We calculated minimum direct gaps for 20 crystals that contain hafnium with PBE+D3(BJ) in GPAW, and the results are collected in the table below. Mean atomic mass is listed for reference only. It comes from the formula, not from the calculations.

\begin{tabular}{lrrr}
\hline
crystal & structure & mean atomic mass (u) & minimum direct gap (eV) \\
\hline
HfF4 & P2/c & 50.90 & 6.4 \\
HfTiF8 & P2 & 37.83 & 4.7 \\
ZrHfO4 & C2/m & 55.62 & 4.3 \\
ZrHfSi2O8 & Amm2 & 37.82 & 3.1 \\
HfS2 & I-42d & 80.87 & 2.3 \\
HfBrN & Pmmn & 90.80 & 2.1 \\
HfSO & P-4m2 & 75.52 & 1.7 \\
Hf3SeS5 & P31m & 86.08 & 1.5 \\
Zr2Hf3S10 & P-3m1 & 69.23 & 1.4 \\
ZrHf2Se2S4 & P3m1 & 81.60 & 1.2 \\
ZrHfTeO3 & Pmm2 & 74.22 & 1.2 \\
ZrHf4Se8S2 & P-3m1 & 100.07 & 1.1 \\
HfTiN2Cl2 & Pmm2 & 54.21 & 1.0 \\
Hf2SnSe6 & P-3m1 & 105.50 & 1.0 \\
HfSnSe4 & P-3m1 & 102.18 & 1.0 \\
ZrHf2Ti2S10 & C2 & 57.64 & 0.7 \\
HfPt2Se5S & Cm & 110.62 & 0.7 \\
HfSn2Se5S & Cm & 93.65 & 0.6 \\
HfPtSe4 & C2/m & 114.91 & 0.5 \\
Hf2P3I3 & Pm & 103.83 & 0.5 \\
\hline
\end{tabular}

In most cases a higher mean atomic mass goes along with a smaller minimum direct gap. HfBrN and HfTiN2Cl2 are a case where it does not hold. HfBrN has 90.80 u for mean atomic mass and HfTiN2Cl2 has 54.21 u, yet the minimum direct gap of HfBrN is larger, at 2.1 eV against 1.0 eV. The same kind of exception shows up for Hf3SeS5 and ZrHf2Ti2S10. Although Hf3SeS5 has the higher mean atomic mass of the two (86.08 u vs. 57.64 u), its minimum direct gap of 1.5 eV is larger than the 0.7 eV of ZrHf2Ti2S10.